The minimum direct gaps shown here for 15 crystals that contain boron were not measured but calculated, with PBEsol as implemented in VASP. Structural relaxation had been carried out separately, with PBE, prior to these calculations. The column for the mean atomic mass was determined by the formula of each compound, not by the calculations.

<table>
<tr><th>crystal</th><th>mean atomic mass (u)</th><th>minimum direct gap (eV)</th></tr>
<tr><td>Al3B2P5 (Imm2)</td><td>25.7</td><td>0.5</td></tr>
<tr><td>BN (wurtzite)</td><td>12.4</td><td>8.1</td></tr>
<tr><td>B2SbAs (P3m1)</td><td>54.6</td><td>1.0</td></tr>
<tr><td>AlBPN (P3m1)</td><td>20.7</td><td>1.2</td></tr>
<tr><td>BAs (zinc blende)</td><td>42.9</td><td>3.2</td></tr>
<tr><td>AlB2N3 (R32)</td><td>15.1</td><td>0.8</td></tr>
<tr><td>ScBO3 (R-3c)</td><td>20.8</td><td>4.1</td></tr>
<tr><td>Al2BN3 (P3m1)</td><td>17.8</td><td>3.9</td></tr>
<tr><td>Ba3BAsO3 (P6_3/mmc)</td><td>68.2</td><td>1.7</td></tr>
<tr><td>GePbB12 (P4/mmm)</td><td>29.3</td><td>0.4</td></tr>
<tr><td>B3BiO6 (C2)</td><td>33.7</td><td>4.2</td></tr>
<tr><td>Ga2BAs3 (Imm2)</td><td>62.5</td><td>0.5</td></tr>
<tr><td>SnPbB12 (P4/mmm)</td><td>32.5</td><td>0.8</td></tr>
<tr><td>Al2InBN4 (P3m1)</td><td>29.5</td><td>1.1</td></tr>
<tr><td>SiPbB12 (P4/mmm)</td><td>26.1</td><td>0.4</td></tr>
</table>

Averaged over the 3 crystals that contain lead, the minimum direct gap was 0.5 eV, compared with 2.5 eV for the remaining crystals. For these crystals, the mean atomic mass was not a useful guide to the minimum direct gap, as the two showed no clear relation.